The table below lists the Young's modulus, formation energy, transverse speed of sound and longitudinal speed of sound of 10 crystals of space group C2/m that contain tungsten, all calculated with MACE-MPA-0 in MACE 0.3.16.

```
crystal   Young's modulus (GPa)  formation energy (eV/atom)  transverse speed of sound (km/s)  longitudinal speed of sound (km/s)
NiPtW2                    198.4                        0.04                              2.02                               4.547
WGeSn                     209.3                        0.27                              2.59                               4.763
TaWSiC                    248.2                       -0.19                              2.67                               5.415
Nb2W5                     320.6                       -0.06                              2.76                               5.530
NbW2Mo3                   316.7                       -0.06                              3.05                               6.088
W2Mo5                     330.7                        0.00                              3.12                               6.218
TaAl6W                    261.4                       -0.26                              3.79                               6.402
WSiGe                     396.2                       -0.15                              3.85                               6.409
Ta6WC7                    510.9                       -0.53                              3.71                               6.716
W3Si4Ge2                  425.2                       -0.21                              4.09                               6.846
```

The highest formation energy in the table belongs to WGeSn (0.27 eV/atom), the lowest to Ta6WC7 (-0.53 eV/atom). If the crystals are compared in pairs, the one with the higher formation energy mostly has the lower longitudinal speed of sound. W2Mo5 and TaWSiC show that the rule can fail. The formation energy is higher for W2Mo5 (0.00 eV/atom) than for TaWSiC (-0.19 eV/atom), whereas the longitudinal speed of sound is higher for W2Mo5 (6.218 km/s) than for TaWSiC (5.415 km/s). Taking the 3 crystals that contain tantalum as one group and the rest as another, the mean formation energy comes to -0.33 eV/atom and -0.02 eV/atom.